# Results for crystals that contain titanium: volume per atom and maximum zone-centre phonon frequency without LO shift

Using PET-OMat-S in UPET 0.3.1, we calculate the volume per atom and maximum zone-centre phonon frequency without LO shift for each of 14 crystals that contain titanium. The table shows the values.

| crystal | structure | volume per atom (Å³) | max. phonon at Γ, no LO shift (cm⁻¹) |
|---|---|---|---|
| TiTa2 | P-3m1 | 17.88 | 138.7 |
| Ti3Cu5Mo2 | P3m1 | 14.35 | 266.5 |
| TiAlCu2 | P4/mmm | 13.82 | 277.2 |
| ZrTiGe2 | Pmmn | 17.87 | 286.9 |
| HfTi3Si2Ge2 | Pmmm | 16.26 | 334.4 |
| TiAl2Co | Pmn2_1 | 14.07 | 393.9 |
| Zr2Ti2Si3Ge | Pm | 16.76 | 402.8 |
| ZrHfTi2Si4 | Pm | 16.22 | 413.6 |
| Ti5Nb2NiSi8 | Pm | 14.93 | 440.0 |
| TiMo2CN2 | P-3m1 | 10.00 | 606.9 |
| TiMo3N4 | P-6m2 | 9.99 | 626.7 |
| TiSiC2 | R3m | 11.93 | 732.7 |
| ZrTi2MoO8 | C222 | 12.88 | 758.3 |
| HfTi2MoO8 | Pmmm | 11.57 | 789.1 |

TiTa2 gives the lowest maximum zone-centre phonon frequency without LO shift we find in this table, 138.7 cm⁻¹, while HfTi2MoO8 gives the highest maximum zone-centre phonon frequency without LO shift, 789.1 cm⁻¹. Sorting the rows by volume per atom shows that the maximum zone-centre phonon frequency without LO shift mostly drops along the way, so a larger volume per atom tends to mean a lower maximum zone-centre phonon frequency without LO shift. Zr2Ti2Si3Ge and Ti3Cu5Mo2 go against this tendency. The volume per atom of Zr2Ti2Si3Ge is larger (16.76 Å³ against 14.35 Å³), yet its maximum zone-centre phonon frequency without LO shift is higher (402.8 cm⁻¹ against 266.5 cm⁻¹).